Calculated density and lattice parameter a across crystals with the cubic Laves structure

Using PBE in VASP 6.6.1, we calculated the density and lattice parameter a of 8 crystals with the cubic Laves structure, and the results are listed below. Unlike the other columns, the mean atomic mass comes straight from the formula rather than from the calculations.

```
crystal  density (g/cm³)  mean atomic mass (u)  a (Å)
Hf2Ti               10.3                   135    8.1
PdPt2               16.4                   166    7.4
IrMo2               13.5                   128    7.2
KZr2                 4.0                    74    9.0
MgGe2                4.6                    57    7.9
Sn2Br                5.9                   106    9.0
Mo2Br                8.1                    91    7.6
LiRe2               12.8                   126    7.3
```

There is a general tendency for the density to be lower in crystals whose lattice parameter a is larger. Exceptions exist. Take Hf2Ti: its lattice parameter a, 8.1 Å, is larger than that of MgGe2, 7.9 Å. Yet its density, 10.3 g/cm³, is higher than that of MgGe2, 4.6 g/cm³.